Calculations with BLYP, performed in VASP 6.6.1, provide the mean nearest-neighbour distance, density and minimum direct gap of 10 crystals that contain nitrogen, which are shown in the table. The mean atomic mass needs no calculation, since it is determined by the formula of each crystal.

| crystal | mean nearest-neighbour distance (Å) | mean atomic mass (u) | density (g/cm³) | minimum direct gap (eV) |
|---|---|---|---|---|
| ZrZnN2 (P3m1) | 2.079 | 46 | 5.903 | 2.5 |
| AgPN2 (I-42d) | 1.863 | 42 | 5.949 | 2.5 |
| Sc4InN5 (I4/mmm) | 2.260 | 36 | 4.956 | 0.4 |
| YScAlN3 (Imm2) | 2.181 | 34 | 4.639 | 1.4 |
| Al2GaN3 (P-3m1) | 2.073 | 28 | 5.037 | 3.5 |
| Sc3AlN4 (P4/mmm) | 2.144 | 27 | 4.044 | 0.3 |
| Al4CN2O (I-42m) | 1.931 | 20 | 3.021 | 2.8 |
| CuBC4N4 (P-43m) | 1.288 | 18 | 1.800 | 3.3 |
| B2PN (P3m1) | 1.716 | 17 | 3.035 | 1.2 |
| BN (zinc blende) | 1.579 | 12 | 3.401 | 8.8 |

The density ranges from 1.800 g/cm³ for CuBC4N4 to 5.949 g/cm³ for AgPN2. A higher mean atomic mass usually goes together with a higher density in this table. Not every pair follows this rule. With 20 u against 12 u, Al4CN2O has a higher mean atomic mass than BN, but its density is lower: 3.021 g/cm³ compared with 3.401 g/cm³. Despite its heavier atoms, Al4CN2O has the lower density. Each atom of Al4CN2O takes up 11.27 Å³, while each atom of BN takes up 6.06 Å³, and this difference accounts for the result.